# Defect formation energy and gap between filled and empty levels of point defects in crystals that contain tin

Below you will find 13 point defects in crystals that contain tin, each with its defect formation energy and gap between filled and empty levels as calculated in VASP 6.6.1 with PBEsol.

| crystal | crystal structure | defect | defect formation energy (eV) | gap between filled and empty levels (eV) |
|---|---|---|---|---|
| HfSnO4 | I4_1md | O vacancy (next to 2 Hf and 1 Sn), cell of 23 atoms | 4.493 | 1.69 |
| Ge3Sn | P6_3mc | Sn vacancy, cell of 31 atoms | 2.033 | 0.00 |
| Si2GeSn3 | P3m1 | Ge-on-Sn antisite (next to 3 Si and 1 Sn), cell of 24 atoms | 0.062 | 0.00 |
| Si3Ge2Sn | P3m1 | Si vacancy (next to 1 Si and 3 Sn), cell of 23 atoms | 1.239 | 0.00 |
| Si7GeSn2 | Imm2 | Ge-on-Si antisite (site 4 of 7), cell of 30 atoms | -0.009 | 0.00 |
| CdCu2SnS4 | I-42m | Cu vacancy, cell of 31 atoms | 0.843 | 0.00 |
| SiGe4Sn | Cm | Ge-on-Sn antisite (next to 2 Ge and 2 Si), cell of 36 atoms | -0.118 | 0.00 |
| Si7Sn2C | Cm | Si vacancy (site 1 of 7), cell of 29 atoms | 1.528 | 0.00 |
| Si4Ge3Sn | P3m1 | Si-on-Sn antisite, cell of 32 atoms | -0.389 | 0.04 |
| Si6Ge7Sn | R3 | Si vacancy (site 1 of 2), cell of 27 atoms | 2.618 | 0.00 |
| SiSnC2 | P3m1 | C vacancy (site 5 of 6), cell of 35 atoms | 2.563 | 0.00 |
| Si3Sn | Cmcm | Si vacancy (next to 2 Si and 2 Sn), cell of 31 atoms | 2.047 | 0.00 |
| Ge3Sn3N8 | Pm | Ge vacancy (site 2 of 3), cell of 27 atoms | 8.078 | 0.00 |

The gap between filled and empty levels does not follow the defect formation energy in any obvious way in this set. The defect formation energy is highest for the Ge vacancy in Ge3Sn3N8 (8.078 eV) and lowest for the Si-on-Sn antisite in Si4Ge3Sn (-0.389 eV). Averaged over the 9 crystals that contain silicon, the defect formation energy is 1.060 eV. For the remaining crystals the mean is 3.862 eV.

We treat the defects as neutral, and the energies assume atoms are exchanged with the pure elements.